# Calculated elastic constant C13, volume per atom and elastic constant C12 of crystals that contain mercury

The following table reports calculated elastic constant C13, volume per atom and elastic constant C12 for 8 crystals that contain mercury, obtained with vdW-DF-cx in SIESTA.

| crystal | C13 (GPa) | volume per atom (Å³) | C12 (GPa) |
|---|---|---|---|
| MgHgSe2 (R-3m) | 51.82 | 22.366 | 61.85 |
| MgHgS2 (R3m) | 42.11 | 24.603 | 50.98 |
| Na2MgHg (P6_3/mmc) | 17.27 | 25.191 | 31.19 |
| CdHgSeS (P3m1) | 48.61 | 26.721 | 59.37 |
| Cd2HgSeS2 (P3m1) | 41.23 | 26.945 | 45.58 |
| AlHgSbSe (R3m) | 34.91 | 29.532 | 36.17 |
| HgPbTe2 (R-3m) | 41.68 | 30.778 | 40.38 |
| Hg2PI (R3m) | 14.88 | 31.409 | 40.80 |

For the majority of entries, a crystal whose elastic constant C12 is higher than that of another also has a higher elastic constant C13. This trend is not without exceptions. Hg2PI has a higher elastic constant C12 than AlHgSbSe (40.80 GPa against 36.17 GPa), yet its elastic constant C13 is lower (14.88 GPa against 34.91 GPa). HgPbTe2 and Hg2PI have nearly the same elastic constant C12 (40.38 GPa and 40.80 GPa) but clearly different values of the elastic constant C13 (41.68 GPa and 14.88 GPa).